SIESTA 5.4.2 was used with LDA to calculate the gap between filled and empty levels and maximum shift of a host atom of the 10 point defects in crystals that contain sulfur tabulated below.

| crystal | crystal structure | defect | gap between filled and empty levels (eV) | max. shift of a host atom (Å) |
|---|---|---|---|---|
| HfS2 | CdI2 type | S interstitial, −1% biaxial strain in the (0001) plane, cell of 28 atoms | 0.739 | 1.0 |
| SnS2 | CdI2 type | Sn interstitial, cell of 28 atoms | 0.000 | 0.5 |
| ZnS | zinc blende | H interstitial, cell of 33 atoms | 0.097 | 0.6 |
| CrCuS2 | R3m | S-on-Cu antisite, +3% biaxial strain in the (0001) plane, cell of 28 atoms | 0.153 | 0.5 |
| Ge2SnS3 | P3m1 | Ge vacancy (site 2 of 2), cell of 23 atoms | 0.000 | 0.2 |
| HgS | wurtzite | Hg-on-S antisite, cell of 36 atoms | 0.117 | 0.7 |
| CdZnS2 | R3m | Zn vacancy, cell of 27 atoms | 0.000 | 0.3 |
| WS2 | P6_3/mmc | H interstitial, cell of 25 atoms | 0.000 | 0.1 |
| Zn4SeS3 | P3m1 | S vacancy (site 2 of 3), cell of 31 atoms | 1.182 | 0.7 |
| LiZnPS4 | I-4 | Li interstitial, cell of 36 atoms | 0.000 | 0.2 |

On the whole, gap between filled and empty levels and maximum shift of a host atom rise together: where the gap between filled and empty levels is larger, the maximum shift of a host atom tends to be larger as well. One counter-example is the S-on-Cu antisite in CrCuS2, whose gap between filled and empty levels of 0.153 eV is larger than the 0.097 eV of the H interstitial in ZnS. Even so, its maximum shift of a host atom is smaller, at 0.5 Å compared with 0.6 Å.